For 14 crystals of two elements, density of states near the Fermi level, volume per atom, density and Fermi velocity were calculated with rMS-RPBEl using VASP 6.6.1 and are tabulated below.

| crystal | structure | DOS within 0.2 eV of the Fermi level (states/eV per atom) | volume per atom (Å³) | density (g/cm³) | mean Fermi velocity (×10⁵ m/s) |
|---|---|---|---|---|---|
| Pt2Si | I4/mmm | 0.25 | 15.320 | 15.11 | 10.441 |
| GeSn2 | fluorite | 0.40 | 27.475 | 6.25 | 9.627 |
| NbW | Cmmm | 0.63 | 16.620 | 13.82 | 7.439 |
| TaRh | P4/mmm | 0.74 | 15.548 | 15.16 | 6.284 |
| NiTe2 | CdI2 type | 0.52 | 22.165 | 7.84 | 5.978 |
| NbS | NiAs type | 0.65 | 15.452 | 6.71 | 5.672 |
| NbSe | NiAs type | 0.73 | 17.565 | 8.12 | 5.080 |
| NbTe | NiAs type | 0.72 | 21.101 | 8.68 | 4.653 |
| PtRh3 | I4/mmm | 1.38 | 13.986 | 14.95 | 4.257 |
| GdZn | CsCl type | 0.71 | 23.158 | 7.98 | 4.177 |
| MnSi | CsCl type | 0.96 | 10.677 | 6.46 | 3.990 |
| FeNi3 | Cu3Au type | 0.64 | 10.842 | 8.88 | 3.769 |
| TaCo3 | Cu3Au type | 0.66 | 11.677 | 12.72 | 3.038 |
| CoSi | CsCl type | 0.57 | 10.665 | 6.77 | 2.565 |

Of all entries, TaRh has the highest density and GeSn2 the lowest density, at 15.16 g/cm³ and 6.25 g/cm³. Density and Fermi velocity show no clear relation in this table. The series NbS 6.71 g/cm³, NbSe 8.12 g/cm³, NbTe 8.68 g/cm³ changes one element down a group, and the density grows with each step. For Pt2Si the density is 15.11 g/cm³ and the Fermi velocity 10.441 ×10⁵ m/s, for TaRh they are 15.16 g/cm³ and 6.284 ×10⁵ m/s. Similar density, clearly different Fermi velocity.